Worked example: longitudinal speed of sound, transverse speed of sound and Young's modulus of crystals that contain silver

This exercise uses 7 crystals that contain silver. Their longitudinal speed of sound, transverse speed of sound and Young's modulus come from calculations with r2SCAN+D4 in the unnamed plane-wave code.

| crystal | longitudinal speed of sound (km/s) | transverse speed of sound (km/s) | Young's modulus (GPa) |
|---|---|---|---|
| AgBr (zinc blende) | 2.638 | 0.6 | 4.9 |
| CuAg3Br4 (P-43m) | 2.759 | 0.6 | 5.0 |
| CuAgBr2 (P-4m2) | 2.877 | 0.7 | 7.1 |
| Ag3SI (R3) | 3.116 | 1.3 | 33.1 |
| Cu3AgBr4 (P-43m) | 3.164 | 1.0 | 14.6 |
| InAgS2 (R-3m) | 4.330 | 2.0 | 68.7 |
| Na2In3AgS6 (C2/m) | 4.752 | 2.6 | 84.0 |

Crystals with a higher longitudinal speed of sound mostly have a higher Young's modulus as well. The trend fails for Cu3AgBr4 and Ag3SI. Their longitudinal speed of sound values are 3.164 km/s and 3.116 km/s. Their Young's modulus values are 14.6 GPa and 33.1 GPa. The Young's modulus of Cu3AgBr4 is lower, although its longitudinal speed of sound is higher.